**Films with (001) faces compared by surface energy and mean nearest-neighbour distance**

Calculations with PET-OMat-S in UPET supplied the surface energy and mean nearest-neighbour distance for the 9 films with (001) faces listed here.

| crystal | crystal structure | film | surface energy (J/m²) | mean nearest-neighbour distance (Å) |
|---|---|---|---|---|
| MgTe(001) | rock salt | 17.9 Å | 0.236 | 2.9069 |
| TiNiSi(001) | Pnma | 10.4 Å | 2.394 | 2.3885 |
| InI(001) | Cmcm | 11.7 Å | 0.108 | 3.2418 |
| TiSi(001) | Pnma | 9.9 Å | 2.310 | 2.4725 |
| MnGe(001) | P2_13 | 4.8 Å | 1.124 | 2.4026 |
| FeB(001) | Pnma | 4.0 Å | 2.802 | 1.8748 |
| NaBr(001) | rock salt | 6.0 Å | 0.109 | 2.9449 |
| CdSe(001) | rock salt | 14.3 Å | 0.227 | 2.8129 |
| Zr2Si3Ge(001) | C2/m | 7.4 Å | 1.372 | 2.5798 |

- As a rule, though not without exceptions, the surface energy falls as the mean nearest-neighbour distance rises.
- The tendency does not hold everywhere. For MgTe(001), the mean nearest-neighbour distance is 2.9069 Å, above the 2.8129 Å of CdSe(001), but the surface energy of MgTe(001), 0.236 J/m², is higher than that of CdSe(001), 0.227 J/m².
- Similar mean nearest-neighbour distances of 2.3885 Å and 2.4026 Å conceal a clear difference in surface energy between TiNiSi(001) and MnGe(001): 2.394 J/m² compared with 1.124 J/m².
- The mean nearest-neighbour distance ranges from 1.8748 Å for FeB(001) to 3.2418 Å for InI(001).